Calculated density and mean nearest-neighbour distance for crystals that contain silicon

We have now calculated the density and mean nearest-neighbour distance for 16 crystals that contain silicon, using LDA in VASP 6.6.1, and the results are collected in the table. The mean atomic mass needs no calculation, since the formula fixes it.

| crystal | structure | mean atomic mass (u) | density (g/cm³) | mean nearest-neighbour distance (Å) |
|---|---|---|---|---|
| HfTa3Si4 | Pmm2 | 104.21 | 11.0 | 2.644 |
| NiPt2IrSi4 | Pm | 94.18 | 11.3 | 2.366 |
| HfSi2 | P6/mmm | 78.22 | 8.3 | 2.496 |
| NiPtSi2 | P4mm | 77.49 | 10.1 | 2.337 |
| SiSn | Imm2 | 73.40 | 4.6 | 2.521 |
| Zr2Ni2SiGe3 | Pm | 68.23 | 7.6 | 2.448 |
| SiGe5 | P-3m1 | 65.21 | 4.9 | 2.419 |
| LaMgSi | I4_1md | 63.77 | 4.4 | 2.792 |
| Hf2SiSnO8 | I-4m2 | 52.65 | 7.5 | 1.828 |
| Co3NiSi8 | Pm-3m | 38.35 | 5.1 | 2.290 |
| CoNiSi4 | C2/m | 38.33 | 5.1 | 2.281 |
| TiSi | zinc blende | 37.98 | 2.8 | 2.454 |
| Si11Ge | R3 | 31.80 | 2.6 | 2.341 |
| GeSiC2 | P3m1 | 31.18 | 4.7 | 1.905 |
| ZrSiO4 | Cmmm | 30.55 | 5.0 | 1.841 |
| Li4Si3GeO10 | P1 | 19.15 | 2.8 | 1.685 |

At the top end of the mean nearest-neighbour distance column is LaMgSi (2.792 Å), and at the bottom end is Li4Si3GeO10 (1.685 Å). On the whole, the mean atomic mass follows the mean nearest-neighbour distance upward, although some crystals may not fit the trend. A case that breaks the pattern is LaMgSi next to NiPt2IrSi4. Its mean nearest-neighbour distance is larger, 2.792 Å compared with 2.366 Å, and still its mean atomic mass is lower, 63.77 u compared with 94.18 u. The mean nearest-neighbour distance barely separates HfSi2 from TiSi, at 2.496 Å and 2.454 Å, while the mean atomic mass does, at 78.22 u and 37.98 u.